### Calculated band gaps of crystals of space group R-3m that contain silicon

For 10 crystals of space group R-3m that contain silicon we ran LDA calculations in Quantum ESPRESSO. The table shows the resulting band gaps. Structure relaxation was done beforehand, using PBE. We list the mean atomic mass for reference. It is obtained from the formula alone.

<table>
<tr><th>crystal</th><th>mean atomic mass (u)</th><th>band gap (eV)</th></tr>
<tr><td>SiC</td><td>20.0</td><td>0.4</td></tr>
<tr><td>Si5GeN8</td><td>23.2</td><td>2.2</td></tr>
<tr><td>ZrSi5N8</td><td>24.6</td><td>1.5</td></tr>
<tr><td>ZnSiN2</td><td>30.4</td><td>2.0</td></tr>
<tr><td>CoNiSi4</td><td>38.3</td><td>0.0</td></tr>
<tr><td>CoRuSi4</td><td>45.4</td><td>0.0</td></tr>
<tr><td>CoPdRu2Si8</td><td>49.3</td><td>0.0</td></tr>
<tr><td>SiGe</td><td>50.4</td><td>0.2</td></tr>
<tr><td>CoPtSi4</td><td>61.1</td><td>0.0</td></tr>
<tr><td>CoPdPt2Si8</td><td>65.0</td><td>0.0</td></tr>
</table>

Crystals with a larger band gap tend to have a lower mean atomic mass, though not in every case. The tendency does not hold for SiGe and CoNiSi4. The band gap of SiGe is 0.2 eV and that of CoNiSi4 is 0.0 eV, but the mean atomic mass of SiGe (50.4 u) is higher than that of CoNiSi4 (38.3 u). A further counterexample: ZnSiN2 has a larger band gap than SiC (2.0 eV and 0.4 eV), yet the mean atomic mass of ZnSiN2 is higher, at 30.4 u against 20.0 u for SiC. The mean band gap is 1.9 eV for the 3 crystals that contain nitrogen and 0.1 eV for all others.